### Calculated band gap and net spin moment per atom of crystals that contain fluorine

This page gathers band gap and net spin moment per atom for 9 crystals that contain fluorine. None of these numbers are measured. They come from LAK calculations run in VASP. All structures used here were first relaxed with PBE. Unlike the other columns, the mean atomic mass is taken from the formula and not from the calculations.

<table>
<tr><th>crystal</th><th>structure</th><th>band gap (eV)</th><th>net moment per atom (μB)</th><th>mean atomic mass (u)</th></tr>
<tr><td>Li3CuF6</td><td>R-3</td><td>1.94</td><td>0.2</td><td>19.8</td></tr>
<tr><td>Li3CuF6</td><td>Pna2_1</td><td>2.17</td><td>0.2</td><td>19.8</td></tr>
<tr><td>TiVCl2F6</td><td>Fm-3m</td><td>0.00</td><td>0.2</td><td>28.4</td></tr>
<tr><td>KTl2MoF6</td><td>Fm-3m</td><td>1.19</td><td>0.3</td><td>65.8</td></tr>
<tr><td>KIn2MoF6</td><td>Fm-3m</td><td>1.10</td><td>0.3</td><td>47.9</td></tr>
<tr><td>VWCl2F6</td><td>Fm-3m</td><td>0.33</td><td>0.3</td><td>42.0</td></tr>
<tr><td>MgCoF4</td><td>Cmmm</td><td>1.88</td><td>0.5</td><td>26.5</td></tr>
<tr><td>MgMnF4</td><td>Cmmm</td><td>3.21</td><td>0.8</td><td>25.9</td></tr>
<tr><td>LiFeF4</td><td>Cmmm</td><td>2.15</td><td>0.8</td><td>23.1</td></tr>
</table>

On the whole, a larger band gap goes with a lower mean atomic mass in this table. Expect some exceptions. Compare KTl2MoF6 with TiVCl2F6: KTl2MoF6 has a larger band gap (1.19 eV versus 0.00 eV), and still its mean atomic mass of 65.8 u is higher than the 28.4 u of TiVCl2F6. Among these crystals, MgMnF4 has the largest band gap (3.21 eV) and TiVCl2F6 the smallest (0.00 eV).

Keep in mind that not every crystal listed here has necessarily been made. Some are known only from calculations, and these calculations cannot show whether they can be made.